**Calculated mean nearest-neighbour distance and basal-plane lattice thermal conductivity at 300 K for crystals of space group R-3m**

For 7 crystals of space group R-3m, the mean nearest-neighbour distance and basal-plane lattice thermal conductivity at 300 K given here come from PET-MAD-S 1.6 calculations run in UPET. Values of mean atomic mass come from the chemical formula rather than from the calculations.

```
crystal,mean nearest-neighbour distance (Å),basal-plane lattice thermal conductivity at 300 K (W/(m K)),mean atomic mass (u)
TlBiS2,2.939,1.13,119
NaLaSe2,3.030,3.55,80
KYTe2,3.208,3.69,96
ScGa2InN4,2.174,5.56,44
KLaO2,2.559,6.02,53
NaTlO2,2.341,6.45,65
Sc3AlN4,2.176,20.00,27
```

The mean nearest-neighbour distances span 2.174 Å (ScGa2InN4) to 3.208 Å (KYTe2). Where the mean nearest-neighbour distance is larger, the mean atomic mass is mostly higher too. NaLaSe2 and TlBiS2 go against this tendency: NaLaSe2 has the larger mean nearest-neighbour distance (3.030 Å against 2.939 Å), yet its mean atomic mass is lower (80 u against 119 u).